Calculated maximum gap near the Fermi level and defect formation energy in hydrogen interstitials

Calculated maximum gap near the Fermi level and defect formation energy are given here for 15 hydrogen interstitials. The method is PBE, and the program is Quantum ESPRESSO 7.5.

```
crystal      crystal structure                                                                     defect  max. gap near the Fermi level (eV)  defect formation energy (eV)
ScGaN2                      Cm  H interstitial, +1% biaxial strain in the (11-20) plane, cell of 33 atoms                                1.91                           1.3
CaS                     I4/mmm  H interstitial, −1.5% biaxial strain in the (001) plane, cell of 33 atoms                                0.94                           2.1
Si                     diamond                                           H interstitial, cell of 33 atoms                                0.35                           1.5
TeO2                  P4_12_12                                           H interstitial, cell of 25 atoms                                2.68                           1.0
Sc6AlInN8                 P2/m                                           H interstitial, cell of 33 atoms                                0.54                           1.0
SiO2                  P4_12_12                                           H interstitial, cell of 25 atoms                                3.84                           2.4
Si2Ge                     C2/m                                           H interstitial, cell of 37 atoms                                0.28                           1.3
Mg3Zn5O8                    Pm                                           H interstitial, cell of 33 atoms                                1.45                           1.6
K2TaNbO6                P4/mmm                                           H interstitial, cell of 31 atoms                                1.93                           0.7
Mg5Zn2O7                  C2/m                                           H interstitial, cell of 43 atoms                                2.66                           2.9
Al2Ga3As3P2                R3m                                           H interstitial, cell of 31 atoms                                0.98                           1.8
SrTiO3        cubic perovskite                                           H interstitial, cell of 41 atoms                                0.84                           3.4
Ge2TeS                      Cm                                           H interstitial, cell of 37 atoms                                0.61                           1.2
Ta2O5                     Cmmm                                           H interstitial, cell of 29 atoms                                2.39                           0.6
Ga3InN4                   Amm2  H interstitial, −0.5% biaxial strain in the (010) plane, cell of 33 atoms                                0.81                           1.6
```

In this table the maximum gap near the Fermi level and the defect formation energy show no clear relation. Compare the H interstitial in TeO2 and the H interstitial in Mg5Zn2O7. Their maximum gap near the Fermi level is almost equal: 2.68 eV and 2.66 eV. Their defect formation energy is not: 1.0 eV and 2.9 eV. Crystals that contain oxygen number 7. Their maximum gap near the Fermi level averages 2.26 eV. The rest average 0.80 eV. Of the crystals in the table, the H interstitial in SiO2 has the largest maximum gap near the Fermi level, at 3.84 eV. The smallest maximum gap near the Fermi level belongs to the H interstitial in Si2Ge, at 0.28 eV. No charged defects are considered. The energies assume atoms are exchanged with the pure elements.